For 10 crystals that contain zinc, the table gives the band gap, mean nearest-neighbour distance and density as calculated with r2SCAN in GPAW.

```
crystal                    band gap (eV)  mean nearest-neighbour distance (Å)  density (g/cm³)
K4ZnAs2 (R-3m)                      1.15                               2.9010            2.446
MgZnSe2 (R-3m)                      0.87                               2.6846            5.224
MgZn2Se2S (P3m1)                    0.36                               2.6099            5.170
LiZn2Rh (Heusler)                   0.00                               2.5879            7.487
Mg3ZnS4 (P4/mmm)                    1.53                               2.5597            3.198
LiZnAs (half-Heusler)               1.21                               2.5580            4.744
ZnCd2HgS4 (P3m1)                    1.10                               2.4662            5.346
Zn2TeS (P6_3mc)                     0.80                               2.4116            5.080
Ca3ZnO4 (Cmmm)                      3.63                               2.3095            4.051
ZnCuH3 (cubic perovskite)           0.00                               1.8885            5.163
```

No crystal here exceeds K4ZnAs2 in mean nearest-neighbour distance, and none falls below ZnCuH3. In this table, the mean nearest-neighbour distance and the band gap are not related in any clear way. Although the mean nearest-neighbour distance of LiZn2Rh (2.5879 Å) is close to that of Mg3ZnS4 (2.5597 Å), their band gaps differ clearly, at 0.00 eV and 1.53 eV.